**Crystals that contain strontium: elastic constant C13, Poisson's ratio, shear modulus and volume per atom**

The table below lists the elastic constant C13, Poisson's ratio, shear modulus and volume per atom of 7 crystals that contain strontium, all calculated with PBEsol in VASP.

```
crystal              C13 (GPa)  Poisson's ratio  shear modulus (GPa)  volume per atom (Å³)
Na4SrSe2I2 (P4/mmm)       13.8             0.37                 5.31                 34.86
SrSnP (P4/nmm)            11.4             0.27                25.38                 27.71
SrIn2H2 (P-3m1)           17.4             0.21                29.24                 18.75
SrRhAs (P6_3/mmc)         41.2             0.33                31.14                 22.57
Sr2NiCuSb2 (P-6m2)        29.9             0.27                32.04                 24.99
SrPdPtAs2 (P4/nmm)        95.1             0.36                33.37                 19.54
SrAlSiH (P3m1)            25.2             0.19                43.29                 18.42
```

The volume per atom ranges from 18.42 Å³ for SrAlSiH up to 34.86 Å³ for Na4SrSe2I2. The volume per atom and the shear modulus tend to move in opposite directions here. Where the volume per atom is larger, the shear modulus is usually lower. It doesn't hold for Sr2NiCuSb2 and SrIn2H2. With 24.99 Å³ against 18.75 Å³, Sr2NiCuSb2 has the larger volume per atom of the two, yet its shear modulus (32.04 GPa) is higher than that of SrIn2H2 (29.24 GPa).